### Results for point defects in crystals that contain niobium: density of states near the Fermi level and outward shift of the neighbours

The table lists the density of states near the Fermi level and outward shift of the neighbours of 7 point defects in crystals that contain niobium, which I calculated with PBE in the unnamed plane-wave code.

```
crystal   crystal structure                                      defect  DOS within 0.4 eV of the Fermi level (states/eV per atom)  mean outward shift of neighbours (Å)
Nb6BiSb                Pm-3                Bi vacancy, cell of 31 atoms                                                      0.887                                -0.067
NbPS                   Immm                 P vacancy, cell of 29 atoms                                                      0.504                                -0.012
Nb2AlC             P6_3/mmc         Nb-on-Al antisite, cell of 32 atoms                                                      0.433                                 0.021
Nb3WSi8                Immm  Si vacancy (site 3 of 3), cell of 35 atoms                                                      0.382                                 0.020
HfNb2VC4                R3m                 V vacancy, cell of 31 atoms                                                      0.342                                 0.064
TiNbAl6                Cmmm         Nb-on-Ti antisite, cell of 48 atoms                                                      0.310                                 0.011
HfNbAl6                C2/m         Nb-on-Hf antisite, cell of 48 atoms                                                      0.256                                -0.022
```

There is no clear pattern connecting the outward shift of the neighbours with the density of states near the Fermi level in these data. The outward shift of the neighbours ranges from -0.067 Å for the Bi vacancy in Nb6BiSb to 0.064 Å for the V vacancy in HfNb2VC4.